**Calculated Fermi velocity and degree of spin polarisation near the Fermi level for crystals of space group P4/mmm**

For 18 crystals of space group P4/mmm, Fermi velocity and degree of spin polarisation near the Fermi level were computed using PBE in FLEUR, and the results are collected below. Structures used here were first relaxed at the PBEsol level.

```
crystal,mean Fermi velocity (×10⁵ m/s),degree of spin polarisation (%)
FePd3,4.7,40.2
HfVN2,4.0,42.2
LaMnZn2,3.7,9.2
Fe2CoPd,3.7,64.5
NiPt,3.2,43.3
Mn2ZnNi,3.0,42.2
Co3Cu,2.9,70.6
TiNbCo2,2.8,46.6
ZnNiPd2,2.8,27.5
TiTaCo2,2.8,24.1
FeNi3,2.7,66.5
CaCoO2,2.7,72.3
TaVCo2,2.6,31.6
V2FeAu,2.5,16.3
HfVGe2,2.4,46.1
Mn2FeNi,2.4,26.3
Fe2PtRu,2.2,29.9
LaSm,1.4,68.1
```

Between LaMnZn2 (9.2 %) and CaCoO2 (72.3 %) lies the whole spread of degree of spin polarisation near the Fermi level in this table. Within this set, the degree of spin polarisation near the Fermi level cannot be read off from the Fermi velocity.